### Computed Debye temperature and elastic constant C11 of crystals of two elements

I calculated Debye temperature and elastic constant C11 for 12 crystals of two elements with PET-OMat-S, using UPET 0.3.1. The results are collected in the table below.

```
crystal             elastic Debye temperature (K)  C11 (GPa)
LiMg7 (P-6m2)                               401.1         57
ErZn (CsCl type)                            228.6         91
Pt2Bi3 (P6_3/mmc)                           140.3        114
Ga2S3 (R-3c)                                295.5        135
Fe3Sb (Cu3Au type)                          336.4        144
NiAg3 (P-6m2)                               243.9        157
InN (zinc blende)                           380.1        162
Gd2O3 (P-4m2)                               318.1        172
ThNi5 (P6/mmm)                              354.5        246
Fe3Si (Fm-3m)                               539.5        264
LaB6 (Pm-3m)                                770.0        459
MoB (I4_1/amd)                              669.3        495
```

The Debye temperature and the elastic constant C11 tend to rise together: a higher Debye temperature usually comes with a higher elastic constant C11. This does not hold for LiMg7 and NiAg3. Although LiMg7 has the higher Debye temperature (401.1 K against 243.9 K), its elastic constant C11 of 57 GPa is lower than that of NiAg3, 157 GPa.